### Calculated electron affinity, band gap and surface energy of films with (010) faces

For 11 films with (010) faces we calculated the electron affinity, band gap and surface energy with PBEsol in GPAW 26.7.0. The values are set out in the following table.

| crystal | crystal structure | film | electron affinity (eV) | band gap (eV) | surface energy (J/m²) |
|---|---|---|---|---|---|
| KNa2Cl3(010) | Immm | 11.8 Å | 1.47 | 5.0 | 0.1 |
| NaAgH2F4(010) | C2/m | 8.8 Å | 3.09 | 2.7 | 0.2 |
| Sn2S3(010) | Pnma | 3.8 Å | 3.78 | 2.1 | 0.2 |
| Cd4Se3S(010) | Cm | 10.6 Å | 4.37 | 1.5 | 0.3 |
| Ga2Se3(010) | Cc | 11.7 Å | 4.13 | 1.3 | 0.4 |
| In6Sb2AsP3(010) | Cm | 19.5 Å | 4.37 | 0.3 | 0.5 |
| AlGa2In2As5(010) | Cm | 8.2 Å | 3.97 | 1.1 | 0.6 |
| Mg2SnO4(010) | Pbam | 4.9 Å | 3.27 | 3.0 | 1.1 |
| Y2HfSiO7(010) | Cm | 13.8 Å | 1.67 | 3.9 | 1.2 |
| GeSnO4(010) | Cmmm | 9.8 Å | 6.25 | 0.9 | 1.2 |
| Si2N2O(010) | Cmc2_1 | 11.0 Å | 3.46 | 3.1 | 2.2 |

For electron affinity, the extremes are GeSnO4(010) at 6.25 eV and KNa2Cl3(010) at 1.47 eV, the former being the largest and the latter the smallest in the table. A larger electron affinity tends to go with a smaller band gap, although not in every case. Compare Cd4Se3S(010) with AlGa2In2As5(010): electron affinity 4.37 eV against 3.97 eV, band gap 1.5 eV against 1.1 eV. Here the larger electron affinity comes with a larger band gap, contrary to the tendency. Si2N2O(010) and NaAgH2F4(010) should be flagged as well. In spite of the larger electron affinity of Si2N2O(010) (3.46 eV, compared with 3.09 eV for NaAgH2F4(010)), the band gap of Si2N2O(010) is larger, at 3.1 eV against 2.7 eV.